The density and volume per atom shown here for 11 crystals that contain thulium were obtained by calculation, with PET-OMat-S as the method and UPET as the program. The mean atomic mass comes straight from the formula and is not an outcome of the calculations.

```
crystal                density (g/cm³)  volume per atom (Å³)  mean atomic mass (u)
TmNi2B2C (I4/mmm)                8.311                  10.7                  53.3
TmAl3 (Cu3Au type)               5.496                  18.9                  62.5
TmFe2SiGe (I4mm)                 8.344                  15.2                  76.3
TmNiP (half-Heusler)             8.399                  17.0                  86.2
TmN (rock salt)                 10.902                  13.9                  91.5
TmInFe2 (Heusler)                9.536                  17.2                  98.9
TmZrSb (I4/mmm)                  8.532                  24.8                 127.3
TmCd (CsCl type)                 9.233                  25.3                 140.7
TmSb (rock salt)                 8.355                  28.9                 145.3
TmNiBi (half-Heusler)           10.919                  22.1                 145.5
TmHg (CsCl type)                12.376                  24.8                 184.8
```

The mean atomic mass and the density tend to move together. A higher mean atomic mass usually comes with a higher density, but not in every case. TmSb does not fit this tendency: its mean atomic mass is higher than that of TmN (145.3 u against 91.5 u), yet its density is lower (8.355 g/cm³ against 10.902 g/cm³). Although the atoms of TmSb are heavier, it is the less dense of the two. The reason is that they take up more room, with a volume per atom of 28.9 Å³ against 13.9 Å³ for TmN, and density is the mean atomic mass divided by the volume per atom. The density spans from 5.496 g/cm³ for TmAl3 up to 12.376 g/cm³ for TmHg.